Bulk modulus and elastic constant C11 of crystals of space group R-3m

Listed below are the bulk modulus and elastic constant C11 of 11 crystals of space group R-3m, as calculated using SevenNet-0+D3(BJ) and the SevenNet 0.13.0 code. The mean atomic mass was obtained from the formula and not from the calculations.

| crystal | bulk modulus (GPa) | C11 (GPa) | mean atomic mass (u) |
|---|---|---|---|
| Sb2Te3 | 43.3 | 62.7 | 125 |
| BiSbTeSe2 | 43.0 | 67.9 | 123 |
| CdI2 | 18.1 | 37.3 | 122 |
| Sb2Se3 | 43.5 | 62.1 | 96 |
| CdBr2 | 18.8 | 44.3 | 91 |
| Sb2S3 | 44.8 | 65.4 | 68 |
| RbKSn2O3 | 22.7 | 68.3 | 59 |
| CsNaF2 | 31.2 | 47.6 | 48 |
| Y4HfGe3O14 | 190.3 | 312.6 | 44 |
| Y4HfSi3O14 | 218.7 | 353.0 | 38 |
| TiSiO4 | 114.3 | 149.4 | 23 |

The elastic constant C11 ranges from 37.3 GPa for CdI2 to 353.0 GPa for Y4HfSi3O14. The elastic constant C11 tends to be higher where the bulk modulus is higher, although the trend is not strict.

One departure from the trend involves Sb2Se3 and RbKSn2O3: Sb2Se3 has the higher bulk modulus of the two (43.5 GPa versus 22.7 GPa) but the lower elastic constant C11 (62.1 GPa versus 68.3 GPa). Down the group, the elastic constant C11 does not change monotonically: Sb2S3 65.4 GPa, Sb2Se3 62.1 GPa, Sb2Te3 62.7 GPa.